## Minimum optical phonon frequency, lattice parameter a and density for a set of crystals of space group Pmm2 that contain arsenic

For 13 crystals of space group Pmm2 that contain arsenic, minimum optical phonon frequency, lattice parameter a and density were calculated with Quantum ESPRESSO 7.5 at the PBEsol level, and the results are collected below. As for the mean atomic mass, it is given by the formula rather than computed.

```
crystal,mean atomic mass (u),min. optical phonon at Γ (cm⁻¹),a (Å),density (g/cm³)
B3AsP2,28.2,146,3.2565,3.836
NbCd2SbAs4,92.4,21,4.2493,5.552
Ga4SbAs2P,72.7,53,4.0453,5.170
SrHgAsBr,110.8,43,4.6825,6.308
GaInAsP,72.6,67,4.0464,5.051
Al5GaAs6,54.5,60,4.0182,3.958
TaCd2SbAs4,103.4,26,4.2355,6.207
In4SbAs2P,95.2,39,4.3450,5.461
GaTlAsP,95.0,47,4.0814,6.366
GaIn3As3N,81.6,28,4.0371,5.869
VCd2SbAs4,87.2,27,4.1848,5.497
AlGaAsP,50.7,93,3.9311,3.914
AlInSbAs,84.6,55,4.2944,4.947
```

Crystals with a higher mean atomic mass mostly have a lower minimum optical phonon frequency, though not in every case. For SrHgAsBr and NbCd2SbAs4, things go the other way: SrHgAsBr leads in mean atomic mass with 110.8 u against 92.4 u, but its minimum optical phonon frequency is higher, at 43 cm⁻¹ compared with 21 cm⁻¹.

Another exception concerns GaTlAsP and GaIn3As3N. With 95.0 u against 81.6 u, GaTlAsP has the higher mean atomic mass of the two, but its minimum optical phonon frequency (47 cm⁻¹) is higher than that of GaIn3As3N (28 cm⁻¹). Ranked by minimum optical phonon frequency, B3AsP2 stands at the top with 146 cm⁻¹ and NbCd2SbAs4 at the bottom with 21 cm⁻¹. Taking the 3 crystals that contain cadmium separately, their mean minimum optical phonon frequency is 25 cm⁻¹, and that of the others 63 cm⁻¹.